**Change in volume per atom, distance to the site's neighbours and density of states near the Fermi level for a set of zinc-doped crystals that contain selenium**

The change in volume per atom, distance to the site's neighbours and density of states near the Fermi level shown below were computed for 6 zinc-doped crystals that contain selenium using r2SCAN in the unnamed plane-wave code.

```
crystal,crystal structure,defect,change in volume (%),mean distance to neighbours (Å),DOS within 0.4 eV of the Fermi level (states/eV per atom)
CdCu2SnTe2Se2,Fmm2,"Zn-doped, cell of 32 atoms",1.5,2.5789,0.21
CuPSe,Pnma,"Zn-doped, cell of 24 atoms",1.4,2.4326,0.19
GaInSe3,R32,"Zn-doped, cell of 30 atoms",0.1,2.6738,0.47
CdSe,rock salt,"Zn-doped, cell of 32 atoms",-0.2,2.8058,0.25
GaCuSe2,P3m1,"Zn-doped, cell of 36 atoms",-0.6,2.4926,0.15
CaPd5Se,P4/mmm,"Zn-doped, cell of 28 atoms",-2.2,2.7994,0.36
```

At one end of the range stands Zn-doped GaInSe3, with a density of states near the Fermi level of 0.47 states/eV per atom, and at the other Zn-doped GaCuSe2, with 0.15 states/eV per atom. On the whole, the density of states near the Fermi level is higher where the distance to the site's neighbours is larger, although the trend is not strict. An example of an exception is provided by Zn-doped CdSe and Zn-doped GaInSe3. The distance to the site's neighbours is larger for Zn-doped CdSe (2.8058 Å) than for Zn-doped GaInSe3 (2.6738 Å), but the density of states near the Fermi level is lower for Zn-doped CdSe, at 0.25 states/eV per atom against 0.47 states/eV per atom.